## Calculated change in volume per atom and distance to the site's neighbours: mercury-doped crystals

Here we have 7 mercury-doped crystals, and for each one the table lists the change in volume per atom and distance to the site's neighbours, all calculated with PET-OMat-S in UPET 0.3.1.

```
crystal    crystal structure                                                                defect  change in volume (%)  mean distance to neighbours (Å)
AuPS4                    I-4                                            Hg-doped, cell of 24 atoms                   4.2                            2.581
In2SbP                  P3m1                                            Hg-doped, cell of 36 atoms                  −0.4                            2.738
Ti4AlGeC2              P-6m2  Hg-doped, −1.2% biaxial strain in the (0001) plane, cell of 32 atoms                   0.7                            2.990
Ag3BO3                  R-3c                                            Hg-doped, cell of 28 atoms                   0.8                            2.553
TlBiSe2                 R-3m    Hg-doped, +2% biaxial strain in the (0001) plane, cell of 28 atoms                  −0.6                            3.274
Al8SbAs7                  C2                                            Hg-doped, cell of 32 atoms                   1.3                            2.678
LiInO                 P4/mmm                                            Hg-doped, cell of 24 atoms                   0.7                            2.589
```

As a rough rule in this table, a larger change in volume per atom goes along with a smaller distance to the site's neighbours, with some exceptions. One exception is Hg-doped AuPS4 against Hg-doped Ag3BO3: Hg-doped AuPS4 has the larger change in volume per atom (4.2 % against 0.8 %), yet its distance to the site's neighbours is larger, 2.581 Å against 2.553 Å. Nothing in the table has a change in volume per atom above that of Hg-doped AuPS4, 4.2 %, or below that of Hg-doped TlBiSe2, −0.6 %.